We calculate formation energy, density of states near the Fermi level and Fermi velocity for 9 crystals that contain silicon with PBEsol, running GPAW, and list the results below. Mean atomic mass needs no calculation. The formula fixes it.

| crystal | formation energy (eV/atom) | DOS within 0.2 eV of the Fermi level (states/eV per atom) | mean Fermi velocity (×10⁵ m/s) | mean atomic mass (u) |
|---|---|---|---|---|
| Nb2SiC (R-3m) | −0.5027 | 0.67 | 4.916 | 56 |
| NiSi2 (P-3m1) | −0.2202 | 0.29 | 9.757 | 38 |
| MnSi2 (P4/mmm) | −0.1744 | 0.61 | 5.085 | 37 |
| TaNbSiC (Pmm2) | −0.2201 | 0.57 | 2.888 | 78 |
| LaNi2Si (R-3m) | −0.6775 | 0.71 | 4.250 | 71 |
| MnSiSb2 (P3m1) | 0.3936 | 0.50 | 4.030 | 82 |
| NbSiC2 (P-4m2) | 0.2462 | 0.63 | 3.584 | 36 |
| CoIrSi2 (P4/mmm) | −0.4307 | 0.72 | 3.455 | 77 |
| ZrVSiC (R3m) | −0.5392 | 0.69 | 2.914 | 46 |

Among these crystals, MnSiSb2 shows the highest formation energy (0.3936 eV/atom), while LaNi2Si shows the lowest (−0.6775 eV/atom). The formation energy and the density of states near the Fermi level tend to move in opposite directions: a higher formation energy usually comes with a lower density of states near the Fermi level. NbSiC2 and NiSi2 do not fit the tendency. With the higher formation energy (0.2462 eV/atom against −0.2202 eV/atom), NbSiC2 still has the higher density of states near the Fermi level (0.63 states/eV per atom against 0.29 states/eV per atom). A close match in formation energy (−0.2202 eV/atom for NiSi2, −0.2201 eV/atom for TaNbSiC) goes with a clear difference in density of states near the Fermi level (0.29 states/eV per atom against 0.57 states/eV per atom).